Distance to the site's neighbours and change in volume per atom for a set of point defects in crystals that contain indium

Here are the distance to the site's neighbours and change in volume per atom for 10 point defects in crystals that contain indium. All values were calculated with vdW-DF3-opt1, using Quantum ESPRESSO.

| crystal | crystal structure | defect | mean distance to neighbours (Å) | change in volume (%) |
|---|---|---|---|---|
| CuInS2 | P-4m2 | 25% Zn | 2.345 | −3.6 |
| InGaZnO4 | R3m | Rh-doped, cell of 28 atoms | 2.072 | −1.8 |
| InP | rock salt | 6.25% Fe | 2.280 | −1.4 |
| InAs | zinc blende | Zr-doped, cell of 54 atoms | 2.605 | 0.4 |
| InSb | zinc blende | Bi-doped, cell of 32 atoms | 2.893 | 0.5 |
| InSe | P6_3/mmc | Na-doped, cell of 32 atoms | 3.057 | 0.6 |
| InCuSe2 | I-42d | Pt-doped, cell of 32 atoms | 2.468 | 0.8 |
| Zn2In2S5 | R3m | Cd-doped, cell of 36 atoms | 2.503 | 1.3 |
| In2O3 | R-3c | Bi-doped, cell of 40 atoms | 2.332 | 1.7 |
| GaInO3 | P6_3/mmc | 25% Pb | 2.310 | 3.0 |

- Of all the crystals here, Na-doped InSe has the largest distance to the site's neighbours (3.057 Å), while Rh-doped InGaZnO4 has the smallest (2.072 Å).
- Knowing the distance to the site's neighbours of one of these crystals doesn't tell you much about its change in volume per atom.
- On average, the distance to the site's neighbours is 2.238 Å for the 3 crystals that contain oxygen and 2.593 Å for the remaining ones.